## Table of formation energy and band gap for crystals of space group R3m that contain phosphorus

The table lists the calculated formation energy and band gap of 6 crystals of space group R3m that contain phosphorus, obtained with r2SCAN+D3(BJ) in GPAW 26.7.0. Mean atomic mass is fixed by the formula and needs no calculation.

| crystal | mean atomic mass (u) | formation energy (eV/atom) | band gap (eV) |
|---|---|---|---|
| SnP | 75 | 0.0153 | 0.000 |
| GeP | 52 | −0.0155 | 0.000 |
| SiP | 30 | −0.1683 | 0.466 |
| AgBiPCl | 96 | −0.2992 | 0.790 |
| Ga2AsP | 61 | −0.4656 | 1.534 |
| Al2AsP | 40 | −0.6622 | 1.718 |

SnP has the highest formation energy in the table, at 0.0153 eV/atom, and Al2AsP the lowest, at −0.6622 eV/atom. Band gap and formation energy tend to move in opposite directions, a larger band gap mostly going with a lower formation energy. The series SiP −0.1683 eV/atom, GeP −0.0155 eV/atom, SnP 0.0153 eV/atom, differing by one element down a group, shows a formation energy rising at every step.